Minimum direct gap and ionisation energy of films with (0001) faces that contain silicon

I ran PBEsol calculations in Quantum ESPRESSO 7.5 for 13 films with (0001) faces that contain silicon. The table gives their minimum direct gap and ionisation energy.

```json
[
  {"crystal": "SiO2(0001)", "crystal structure": "P3_221", "film": "10.9 Å", "minimum direct gap (eV)": 3.82, "ionisation energy (eV)": 8.37},
  {"crystal": "Si7S2O12(0001)", "crystal structure": "–", "film": "13 Å, S at the surface", "minimum direct gap (eV)": 2.95, "ionisation energy (eV)": 7.15},
  {"crystal": "Si5S2O8(0001)", "crystal structure": "–", "film": "9 Å, S at the surface", "minimum direct gap (eV)": 2.89, "ionisation energy (eV)": 7.14},
  {"crystal": "Si7Se2O12(0001)", "crystal structure": "–", "film": "13 Å, Se at the surface", "minimum direct gap (eV)": 2.44, "ionisation energy (eV)": 6.47},
  {"crystal": "Si5Se2O8(0001)", "crystal structure": "–", "film": "9 Å, Se at the surface", "minimum direct gap (eV)": 2.38, "ionisation energy (eV)": 6.46},
  {"crystal": "Si3N4(0001)", "crystal structure": "–", "film": "7 Å, N at the surface", "minimum direct gap (eV)": 1.93, "ionisation energy (eV)": 5.82},
  {"crystal": "Si15P2N18(0001)", "crystal structure": "–", "film": "7 Å, P at the surface", "minimum direct gap (eV)": 1.75, "ionisation energy (eV)": 5.84},
  {"crystal": "Si(0001)", "crystal structure": "P6_3/mmc", "film": "6.3 Å, H-capped", "minimum direct gap (eV)": 1.69, "ionisation energy (eV)": 4.72},
  {"crystal": "Si3H(0001)", "crystal structure": "–", "film": "10 Å, H-capped, H at the surface", "minimum direct gap (eV)": 1.38, "ionisation energy (eV)": 4.58},
  {"crystal": "Si3Cl(0001)", "crystal structure": "–", "film": "10 Å, H-capped, Cl at the surface", "minimum direct gap (eV)": 1.12, "ionisation energy (eV)": 5.45},
  {"crystal": "Si3Br(0001)", "crystal structure": "–", "film": "10 Å, H-capped, Br at the surface", "minimum direct gap (eV)": 1.10, "ionisation energy (eV)": 5.07},
  {"crystal": "Si3F(0001)", "crystal structure": "–", "film": "10 Å, H-capped, F at the surface", "minimum direct gap (eV)": 0.93, "ionisation energy (eV)": 6.29},
  {"crystal": "SiSn(0001)", "crystal structure": "P6_3/mmc", "film": "6.9 Å, H-capped", "minimum direct gap (eV)": 0.69, "ionisation energy (eV)": 4.66}
]
```

Crystals with a larger minimum direct gap mostly have a higher ionisation energy as well. It is a tendency, not a strict rule. Si(0001) is one case that doesn't fit. Its minimum direct gap of 1.69 eV is larger than the 0.93 eV of Si3F(0001). Its ionisation energy of 4.72 eV is lower than the 6.29 eV of Si3F(0001). For the 5 crystals that contain oxygen, I get a mean minimum direct gap of 2.90 eV. The remaining ones give 1.32 eV.